Results for crystals of space group I-4m2: band gap, lattice parameter a and density

For 11 crystals of space group I-4m2, the band gap, lattice parameter a and density were calculated with PBE+D3(BJ) using GPAW and are given below.

```
crystal    band gap (eV)   a (Å)  density (g/cm³)
Si2CO2               2.7  2.9517              3.1
Al3AsP2              1.5  3.9094              2.9
Al2GaAs2P            1.4  3.9722              3.8
Al2GaAs3             1.3  4.0200              4.2
Ti2CO2               0.9  3.2759              3.7
Al2GaSb3             0.8  4.3454              4.7
MgHg2SeS2            0.3  4.2052              6.1
AlIn2As3             0.3  4.2062              5.1
Ga3BiP2              0.0  4.0716              5.6
In3As2P              0.0  4.2682              5.3
GaIn2As3             0.0  4.2168              5.5
```

- At the extremes of density lie MgHg2SeS2, with 6.1 g/cm³, and Al3AsP2, with 2.9 g/cm³.
- Crystals with a larger band gap tend to have a lower density.
- MgHg2SeS2 departs from this trend: its band gap of 0.3 eV exceeds the 0.0 eV of In3As2P, yet its density of 6.1 g/cm³ is higher than the 5.3 g/cm³ of In3As2P.